**Volume per atom, maximum atomic spin moment and formation energy for a set of crystals that contain manganese**

Here are calculated values for 16 crystals that contain manganese, covering volume per atom, maximum atomic spin moment and formation energy, obtained with PBE using VASP. The mean atomic mass does not depend on the calculations at all, as it is fixed by the formula.

```
crystal      structure  volume per atom (Å³)  max. spin moment of an atom (μB)  formation energy (eV/atom)  mean atomic mass (u)
La8MnGa3        P6_3mc                  29.5                               0.0                      -0.284                   115
La4MgMn          F-43m                  30.9                               2.5                       0.051                   106
Hf2MnGa3          Pbcm                  17.3                               3.0                      -0.273                   104
Mn2ZnIn8Cu        P422                  21.1                               3.2                       0.057                    96
Lu4Mn7Ge6        Im-3m                  16.6                               3.3                      -0.382                    89
MnFeNi3Pd3        P4mm                  13.1                               3.6                      -0.101                    76
MnPdGe4         I4/mcm                  16.7                               2.9                      -0.032                    75
MgMn2Ga7Sn2       C2/c                  18.3                               2.1                      -0.043                    72
MnFeCoPd          Amm2                  13.3                               3.6                       0.006                    69
La2Mn10Ni       I4/mmm                  16.0                               3.1                       0.255                    68
Mn2FeSnC        P4/mmm                  11.7                               1.4                      -0.030                    59
Mn6As3P         Cmc2_1                  13.8                               3.0                      -0.222                    59
MnCd3O4         P4/mmm                  13.1                               4.5                      -1.048                    57
V13MnCo12         R-3m                  11.8                               0.0                      -0.167                    55
V4Mn2Si3Ge2       Ibam                  13.2                               2.0                      -0.385                    49
Mg3MnFe2         Fd-3m                  16.2                               2.7                       0.077                    40
```

La4MgMn has the largest volume per atom in the table at 30.9 Å³, while Mn2FeSnC has the smallest at 11.7 Å³. There is a general tendency for the mean atomic mass to be higher where the volume per atom is larger, with some exceptions. The trend breaks for Mg3MnFe2 relative to MnFeNi3Pd3, where a larger volume per atom (16.2 Å³ rather than 13.1 Å³) comes with a mean atomic mass that is lower, namely 40 u rather than 76 u. Taking only the 3 crystals that contain lanthanum, the average volume per atom is 25.5 Å³, compared with 15.1 Å³ for those that do not.